# Mean nearest-neighbour distance and density in crystals of space group I-42d that contain phosphorus from calculations

I calculated the mean nearest-neighbour distance and density of 9 crystals of space group I-42d that contain phosphorus with MACE-MPA-0. The program used was MACE. The results are collected in the table. The mean atomic mass depends only on the chemical formula. It is therefore not a calculated property.

```
crystal  mean atomic mass (u)  mean nearest-neighbour distance (Å)  density (g/cm³)
Y2AsPO8                 34.31                               1.7031             2.14
MgSiP2                  28.58                               2.3364             2.24
LiPN2                   16.48                               1.7675             2.87
MgGeP2                  39.72                               2.3955             2.96
ZnSiP2                  38.85                               2.3051             3.29
BeGeP2                  35.90                               2.2180             3.37
CdSiP2                  50.61                               2.3579             3.83
BeSnP2                  47.42                               2.2779             3.94
CdSnP2                  73.27                               2.5615             4.63
```

The largest mean nearest-neighbour distance in the table belongs to CdSnP2 (2.5615 Å). The smallest mean nearest-neighbour distance belongs to Y2AsPO8 (1.7031 Å). Most crystals with a larger mean nearest-neighbour distance also show a higher mean atomic mass. This does not have to hold for every pair. One exception can be seen when MgSiP2 is compared with BeGeP2. MgSiP2 has the larger mean nearest-neighbour distance, 2.3364 Å against 2.2180 Å. But its mean atomic mass is lower, 28.58 u against 35.90 u.